Results for crystals that contain lutetium: formation energy, mean nearest-neighbour distance and Fermi velocity

For 8 crystals that contain lutetium, the formation energy, mean nearest-neighbour distance and Fermi velocity were calculated with LDA in VASP and are given below.

| crystal | structure | formation energy (eV/atom) | mean nearest-neighbour distance (Å) | mean Fermi velocity (×10⁵ m/s) |
|---|---|---|---|---|
| LuCoTeSe | P3m1 | -0.840 | 2.5549 | 3.331 |
| LuSe | NiAs type | -1.694 | 2.7791 | 4.206 |
| LuPd2Sn | Heusler | -0.907 | 2.8424 | 5.598 |
| LuSe | wurtzite | -1.164 | 2.6512 | 2.550 |
| LuSe | rock salt | -1.741 | 2.7502 | 8.982 |
| LuY | WC type | 0.012 | 3.3547 | 3.046 |
| Lu2ScNb | Pmm2 | 0.170 | 3.0917 | 2.394 |
| LuSe | zinc blende | -1.229 | 2.6434 | 6.006 |

Across the table, the Fermi velocity largely falls as the formation energy rises. Compare LuCoTeSe and LuSe (wurtzite): formation energy -0.840 eV/atom and -1.164 eV/atom, Fermi velocity 3.331 ×10⁵ m/s and 2.550 ×10⁵ m/s. Despite the higher formation energy, LuCoTeSe has the higher Fermi velocity. LuSe (rock salt) has the highest Fermi velocity in the table (8.982 ×10⁵ m/s), and Lu2ScNb has the lowest Fermi velocity (2.394 ×10⁵ m/s).